The rows hold 7 crystals of space group Pnnm. Their volume per atom and effective electron mass are calculated values, obtained with PBE in Quantum ESPRESSO. The mean atomic mass is not a calculated result. It follows from the formula.

| crystal | volume per atom (Å³) | electron mass (mₑ) | mean atomic mass (u) |
|---|---|---|---|
| OsSb2 | 22.06 | 0.72 | 144.6 |
| OsAs2 | 17.46 | 0.30 | 113.4 |
| OsP2 | 14.94 | 0.82 | 84.1 |
| RuAs2 | 17.23 | 0.76 | 83.6 |
| GaInCu2O4 | 12.70 | 0.47 | 47.0 |
| FeS2 | 13.55 | 1.43 | 40.0 |
| Al2O3 | 13.90 | 0.45 | 20.4 |

The largest volume per atom belongs to OsSb2 (22.06 Å³), and the smallest volume per atom to GaInCu2O4 (12.70 Å³). Mean atomic mass and volume per atom go together, as a rule. A higher mean atomic mass mostly comes with a larger volume per atom. Compare GaInCu2O4 with Al2O3. The mean atomic mass is 47.0 u for GaInCu2O4 and 20.4 u for Al2O3. The volume per atom is 12.70 Å³ and 13.90 Å³. So GaInCu2O4 has the higher mean atomic mass and yet the smaller volume per atom. The 3 crystals that contain osmium have a mean volume per atom of 18.15 Å³. The others average 14.35 Å³. Down one group of the periodic table: OsP2 14.94 Å³, OsAs2 17.46 Å³, OsSb2 22.06 Å³. The volume per atom rises at each step.